### Density, volume per atom and shear modulus in crystals with the rock-salt structure

Calculations with rSCAN in GPAW gave the density, volume per atom and shear modulus of 14 crystals with the rock-salt structure. The table shows the results.

```json
[
  {"crystal": "AlN", "density (g/cm³)": 4.1, "volume per atom (Å³)": 8.23, "shear modulus (GPa)": 241.00},
  {"crystal": "InN", "density (g/cm³)": 8.5, "volume per atom (Å³)": 12.56, "shear modulus (GPa)": 109.17},
  {"crystal": "InP", "density (g/cm³)": 5.9, "volume per atom (Å³)": 20.66, "shear modulus (GPa)": 42.49},
  {"crystal": "BaO", "density (g/cm³)": 5.9, "volume per atom (Å³)": 21.52, "shear modulus (GPa)": 39.35},
  {"crystal": "PbSe", "density (g/cm³)": 8.1, "volume per atom (Å³)": 29.43, "shear modulus (GPa)": 29.73},
  {"crystal": "BaS", "density (g/cm³)": 4.2, "volume per atom (Å³)": 33.30, "shear modulus (GPa)": 26.45},
  {"crystal": "PbTe", "density (g/cm³)": 8.0, "volume per atom (Å³)": 34.85, "shear modulus (GPa)": 26.39},
  {"crystal": "BaSe", "density (g/cm³)": 4.9, "volume per atom (Å³)": 36.92, "shear modulus (GPa)": 23.17},
  {"crystal": "BaTe", "density (g/cm³)": 5.0, "volume per atom (Å³)": 44.29, "shear modulus (GPa)": 18.03},
  {"crystal": "RbBr", "density (g/cm³)": 3.3, "volume per atom (Å³)": 41.35, "shear modulus (GPa)": 7.17},
  {"crystal": "TlCl", "density (g/cm³)": 6.1, "volume per atom (Å³)": 32.90, "shear modulus (GPa)": 6.74},
  {"crystal": "TlBr", "density (g/cm³)": 6.4, "volume per atom (Å³)": 37.04, "shear modulus (GPa)": 6.49},
  {"crystal": "TlI", "density (g/cm³)": 6.3, "volume per atom (Å³)": 43.60, "shear modulus (GPa)": 6.41},
  {"crystal": "RbI", "density (g/cm³)": 3.5, "volume per atom (Å³)": 50.67, "shear modulus (GPa)": 5.55}
]
```

In this table, the shear modulus of AlN is the highest, at 241.00 GPa. That of RbI is the lowest, at 5.55 GPa. There is an inverse trend between the volume per atom and the shear modulus. Crystals with a larger volume per atom mostly show a lower shear modulus. BaSe and TlCl break the pattern. The volume per atom is 36.92 Å³ for BaSe and 32.90 Å³ for TlCl. The shear modulus is 23.17 GPa for BaSe and 6.74 GPa for TlCl, so that of BaSe is higher. In the series TlCl 6.74 GPa, TlBr 6.49 GPa, TlI 6.41 GPa, one element moves down its group. The shear modulus decreases with each step.